For 13 point defects in crystals that contain rubidium, the distance to the site's neighbours, gap between filled and empty levels and change in volume per atom were calculated with r2SCAN, using VASP. The results are given in the table below.

| crystal | crystal structure | defect | mean distance to neighbours (Å) | gap between filled and empty levels (eV) | change in volume (%) |
|---|---|---|---|---|---|
| CsRbIBr | P4/mmm | Cl-doped, cell of 32 atoms | 3.627 | 4.4 | −0.58 |
| RbYS2 | R-3m | Cs-doped, cell of 28 atoms | 3.379 | 2.7 | 1.11 |
| Rb2Te | antifluorite | S-doped, cell of 24 atoms | 3.501 | 2.2 | −3.25 |
| Rb2Al2As2O7 | Imm2 | 14.3% N | 1.840 | 1.4 | 2.46 |
| RbNa2BO3 | Pmmn | Ge-doped, cell of 28 atoms | 1.767 | 1.3 | 6.05 |
| Rb2MoO4 | C2/m | Cl-doped, cell of 28 atoms | 2.375 | 1.1 | 4.40 |
| Rb5CuSe3 | P-62m | Te-doped, cell of 27 atoms | 2.663 | 0.7 | 2.04 |
| RbSn2AsBr2 | P-6m2 | Cl-doped, cell of 24 atoms | 3.273 | 0.2 | −1.05 |
| RbIO3 | R3m | 25% Ba | 3.109 | 0.0 | −3.93 |
| RbBr | rock salt | 6.25% S | 3.440 | 0.0 | −0.30 |
| RbKAu2 | Heusler | 12.5% Ba | 3.298 | 0.0 | −0.49 |
| RbKH2 | P4/mmm | Sr-doped, cell of 32 atoms | 2.568 | 0.0 | −0.03 |
| Rb2SiF6 | Fm-3m | O-doped, cell of 36 atoms | 1.734 | 0.0 | 0.52 |

At the upper end of the change in volume per atom values is Ge-doped RbNa2BO3, with 6.05 %. At the lower end is RbIO3 with 25% Ba, with −3.93 %. The distance to the site's neighbours and the change in volume per atom mostly move in opposite directions. A crystal with a larger distance to the site's neighbours usually has a smaller change in volume per atom. Comparing RbBr with 6.25% S with RbIO3 with 25% Ba shows an exception. The distance to the site's neighbours of RbBr with 6.25% S is larger (3.440 Å against 3.109 Å), while its change in volume per atom is larger (−0.30 % against −3.93 %). Averaged over the 4 crystals that contain oxygen, the change in volume per atom is 2.25 %, compared with −0.23 % for the rest.